For 16 crystals of space group Fm-3m, the minimum direct gaps were calculated in GPAW 26.7.0 at the PBE level and are listed in the table. Structure relaxation was done earlier, with r2SCAN. Unlike the other columns, the mean atomic mass needs no calculation and follows from the formula.

<table>
<tr><th>crystal</th><th>minimum direct gap (eV)</th><th>mean atomic mass (u)</th></tr>
<tr><td>Sr2AlBiO6</td><td>0.4</td><td>51</td></tr>
<tr><td>YAg3Br6</td><td>0.8</td><td>89</td></tr>
<tr><td>Cs2InAgCl6</td><td>1.0</td><td>70</td></tr>
<tr><td>K2CuSbCl6</td><td>1.7</td><td>48</td></tr>
<tr><td>NaLaSn2O6</td><td>1.8</td><td>50</td></tr>
<tr><td>Cs2TiCl6</td><td>2.3</td><td>58</td></tr>
<tr><td>Cs2AgSbCl6</td><td>2.3</td><td>71</td></tr>
<tr><td>ZrTiPb2O6</td><td>2.4</td><td>65</td></tr>
<tr><td>HfTiPb2O6</td><td>2.5</td><td>74</td></tr>
<tr><td>ZrSnPb2O6</td><td>2.5</td><td>72</td></tr>
<tr><td>Rb2SnCl6</td><td>2.6</td><td>56</td></tr>
<tr><td>NaLaZr2O6</td><td>2.6</td><td>44</td></tr>
<tr><td>Sr2ZrHfO6</td><td>3.6</td><td>54</td></tr>
<tr><td>Rb2ZrCl6</td><td>3.6</td><td>53</td></tr>
<tr><td>Cs3LuBr6</td><td>4.1</td><td>105</td></tr>
<tr><td>K2SiF6</td><td>7.7</td><td>24</td></tr>
</table>

At the two ends of the minimum direct gap range are K2SiF6, with 7.7 eV, and Sr2AlBiO6, with 0.4 eV. The minimum direct gap varies without a clear pattern when the crystals are ordered by mean atomic mass. Crystals that contain silver (3 of them) average 1.4 eV in minimum direct gap, compared with 2.9 eV for the remaining entries.

A calculated structure is not proof that a crystal can be made. Several of the crystals here are known only from calculations.